Crystals of four elements, with computed transverse speed of sound, density of states near the Fermi level and band gap

The following values of transverse speed of sound, density of states near the Fermi level and band gap were computed for 12 crystals of four elements. All calculations were performed with PBE in SIESTA.

| crystal | structure | transverse speed of sound (km/s) | DOS within 0.2 eV of the Fermi level (states/eV per atom) | band gap (eV) |
|---|---|---|---|---|
| TaCoRhRu | Pmmm | 3.185 | 0.967 | 0.00 |
| NbAlCoRu | P4mm | 3.043 | 0.744 | 0.00 |
| NiPtSiGe | Pmn2_1 | 2.427 | 0.313 | 0.00 |
| Hf2TiCN2 | P-3m1 | 4.024 | 0.347 | 0.00 |
| La2MgAu2Sn | P3m1 | 1.342 | 0.997 | 0.00 |
| NiCu2AuSn4 | P3m1 | 1.959 | 0.345 | 0.00 |
| CaLiAlAg | F-43m | 1.727 | 0.571 | 0.00 |
| Na4PtRuSb4 | C2/m | 1.559 | 0.423 | 0.00 |
| CaCdGeSe3 | P-6 | 1.440 | 0.494 | 0.00 |
| WMoCO | P3m1 | 2.705 | 0.397 | 0.00 |
| LiMgPdSn | F-43m | 2.495 | 0.276 | 0.00 |
| LiMgPtSn | F-43m | 2.260 | 0.278 | 0.00 |

The transverse speed of sound and the density of states near the Fermi level appear to vary independently of each other in this set.